For each of 7 point defects in crystals that contain sulfur, the table gives the maximum atomic spin moment and maximum gap near the Fermi level as calculated with r2SCAN in the unnamed plane-wave code. For the structures, I used the result of a relaxation with r2SCAN+rVV10 done before these runs.

```
crystal    crystal structure                      defect  max. spin moment of an atom (μB)  max. gap near the Fermi level (eV)
SiS2                    Ibam  Fe-doped, cell of 48 atoms                             3.164                               1.246
SnS2                  P6_3mc  Mn-doped, cell of 54 atoms                             3.219                               1.238
HfS2               CdI2 type  Fe-doped, cell of 27 atoms                             3.512                               0.597
Sb2S3                   Pnma   W-doped, cell of 40 atoms                             1.633                               0.474
PdGeS3                  C2/m  Bi-doped, cell of 30 atoms                             0.256                               0.471
Ge3SnSe3S                 Pm  Ga-doped, cell of 32 atoms                             0.187                               0.381
ZrS2               CdI2 type   W-doped, cell of 27 atoms                             1.109                               0.369
```

Where the maximum atomic spin moment is larger, the maximum gap near the Fermi level is mostly larger too. Against this trend, Fe-doped HfS2 has a maximum gap near the Fermi level of 0.597 eV, which is smaller than the 1.246 eV of Fe-doped SiS2, although its maximum atomic spin moment of 3.512 μB is larger than the 3.164 μB of Fe-doped SiS2.